# Minimum optical phonon frequency and electronic permittivity for crystals that contain scandium

I ran PBEsol calculations in VASP for 18 crystals that contain scandium, and the table gives the resulting minimum optical phonon frequency and electronic permittivity.

```
crystal            min. optical phonon at Γ (cm⁻¹)  electronic relative permittivity
ScF3 (P-3m1)                                 157.3                             2.839
YScH6O6 (P-6)                               −134.9                             3.672
LiScO2 (R-3m)                               −134.0                             3.769
Sc2Ge2O7 (C2/m)                              −48.1                             3.873
ScAl2InO6 (P-3m1)                            109.5                             4.027
MgSc2O4 (R3m)                                109.4                             4.139
Sc2TiSnO7 (Cm)                                80.8                             4.212
ScAl2GaO6 (Imm2)                              56.5                             4.280
Sc2GaInO6 (P-3m1)                             68.9                             4.783
LuMgScO4 (I4mm)                             −210.6                             4.943
Sr2ScNbO6 (Fm-3m)                           −154.3                             4.973
ScAlCu2O4 (P-3m1)                             57.1                             5.899
Sc2CuAgO4 (P-6m2)                             49.9                             6.095
ScAlB2N4 (P-42m)                             249.8                             6.478
ScInN2 (Pmn2_1)                               98.2                             6.975
KScTi2O6 (P4/mmm)                           −282.6                             7.358
Sc2AlGaN4 (R3m)                              114.5                             9.198
Y2ScInN4 (C2/m)                              110.5                             9.529
```

ScF3 shows the lowest electronic permittivity (2.839), and Y2ScInN4 the highest (9.529). Comparing the minimum optical phonon frequency with the electronic permittivity across the table, no consistent relation emerges. Any negative entry among the phonon frequencies represents an imaginary mode. Its presence means that this form of the structure is not stable.